## Table: volume per atom, minimum optical phonon frequency and maximum zone-centre phonon frequency without LO shift of crystals that contain gallium

We ran PET-OMat-S calculations in UPET 0.3.1 for 9 crystals that contain gallium. The table gives the resulting volume per atom, minimum optical phonon frequency and maximum zone-centre phonon frequency without LO shift for each of them.

| crystal | volume per atom (Å³) | min. optical phonon at Γ (cm⁻¹) | max. phonon at Γ, no LO shift (cm⁻¹) |
|---|---|---|---|
| Ga2Au2Te3Se (Fmm2) | 44.54 | -42.3 | 269 |
| Ga7Sb4P3 (R3m) | 25.98 | 28.5 | 339 |
| Al2GaIn2Sb5 (Imm2) | 32.54 | 37.9 | 296 |
| Al2GaSb3 (P3m1) | 30.16 | 43.9 | 316 |
| MnGaCu2Te4 (I-4) | 27.89 | 52.8 | 202 |
| GaB2Sb2As (P3m1) | 19.97 | 55.2 | 608 |
| Al3Ga2AsP4 (R3m) | 21.40 | 56.6 | 442 |
| GdGa2Fe (Cmmm) | 19.21 | 57.3 | 293 |
| Ga6PN5 (P3m1) | 13.01 | 61.0 | 673 |

Looking at the volume per atom column, the values range from 13.01 Å³ for Ga6PN5 up to 44.54 Å³ for Ga2Au2Te3Se. In most cases, the crystal with the higher minimum optical phonon frequency has the smaller volume per atom. Al2GaSb3 and Ga7Sb4P3 go against this tendency. With a minimum optical phonon frequency of 43.9 cm⁻¹, Al2GaSb3 is above Ga7Sb4P3 (28.5 cm⁻¹), while the volume per atom of Al2GaSb3, 30.16 Å³, is larger than that of Ga7Sb4P3, 25.98 Å³. Splitting the table helps here: the 3 crystals that contain phosphorus have an average volume per atom of 20.13 Å³, the other crystals one of 29.05 Å³.

Some of the phonon frequencies in the table may be negative. These are imaginary frequencies written with a minus sign, and they show that the structure is not stable as given.